**Computed formation energy, mean nearest-neighbour distance, shear modulus and elastic constant C12 for crystals that contain phosphorus**

For 17 crystals that contain phosphorus, we calculated the formation energy, mean nearest-neighbour distance, shear modulus and elastic constant C12 with MACE-MPA-0, using MACE. The results are collected in the table below. It should be kept in mind that calculations like these do not show whether each of these crystals can be made, and some have so far existed only on paper.

| crystal | structure | formation energy (eV/atom) | mean nearest-neighbour distance (Å) | shear modulus (GPa) | C12 (GPa) |
|---|---|---|---|---|---|
| BaZrPI | R3m | -1.05 | 2.8938 | 18.48 | 16.6 |
| Ga2SbP | P-4m2 | -0.25 | 2.4799 | 32.19 | 27.2 |
| GaIn2Bi2P | I-4m2 | -0.03 | 2.6988 | 14.75 | 28.2 |
| Sn3P4 | P-43m | 0.06 | 2.5629 | 24.12 | 28.6 |
| In4BiSbP2 | R3m | -0.08 | 2.6627 | 14.10 | 35.1 |
| Ga5SbAs2P2 | R3m | -0.31 | 2.4414 | 33.08 | 40.3 |
| Ga5As4P | R3m | -0.36 | 2.4517 | 36.45 | 45.0 |
| In3B2As3P2 | R3m | 0.14 | 2.3048 | 23.12 | 47.8 |
| Zn4P2S | P4/mmm | -0.02 | 2.4733 | 26.71 | 49.8 |
| In2AsP | F-43m | -0.23 | 2.6122 | 24.12 | 50.9 |
| Al4Sb2AsP | I-4 | -0.33 | 2.4723 | 32.29 | 51.1 |
| Al8AsP7 | R3 | -0.44 | 2.3449 | 39.81 | 55.8 |
| KZn4PO3 | P-6m2 | -1.03 | 2.1136 | 26.55 | 69.5 |
| LaNiBP | P4/nmm | -0.74 | 2.2517 | 38.02 | 76.6 |
| B2PN | P3m1 | -0.29 | 1.7006 | 91.62 | 108.9 |
| GaNi7P2 | I4/mmm | -0.45 | 2.3008 | 72.40 | 127.9 |
| Ti2Ru2AsP | P-6 | -0.87 | 2.4629 | 84.82 | 133.9 |

At the top end of the shear modulus values sits B2PN with 91.62 GPa. At the bottom end is In4BiSbP2 with 14.10 GPa. Crystals with a higher shear modulus tend to have a higher elastic constant C12 as well, though not necessarily without exceptions. One departure concerns Ga2SbP and In3B2As3P2. With 32.19 GPa, Ga2SbP has a higher shear modulus than In3B2As3P2 with 23.12 GPa, but its elastic constant C12 is lower: 27.2 GPa compared with 47.8 GPa. Splitting the table, we find a mean shear modulus of 19.02 GPa for the 4 crystals that contain indium and of 42.81 GPa for all others.